Mean nearest-neighbour distance and formation energy across crystals that contain carbon

This table gives calculated mean nearest-neighbour distance and formation energy for 7 crystals that contain carbon. The calculations used LDA and were run in CP2K 2026.2.

```
crystal    structure  mean nearest-neighbour distance (Å)  formation energy (eV/atom)
Si5C           I-4m2                                 2.14                        0.24
Si4GeC3        P-43m                                 1.97                        0.21
Ti3CdC         Pm-3m                                 2.25                       -0.53
ZrSi2Ge2C       Imm2                                 2.08                        0.13
Si5C3          P-4m2                                 1.93                        0.05
Si3SnC4         P3m1                                 1.89                        0.14
VGeBC            R3m                                 1.94                        0.16
```

There is no obvious link between the mean nearest-neighbour distance and the formation energy here. The range of mean nearest-neighbour distance runs from 1.89 Å for Si3SnC4 up to 2.25 Å for Ti3CdC.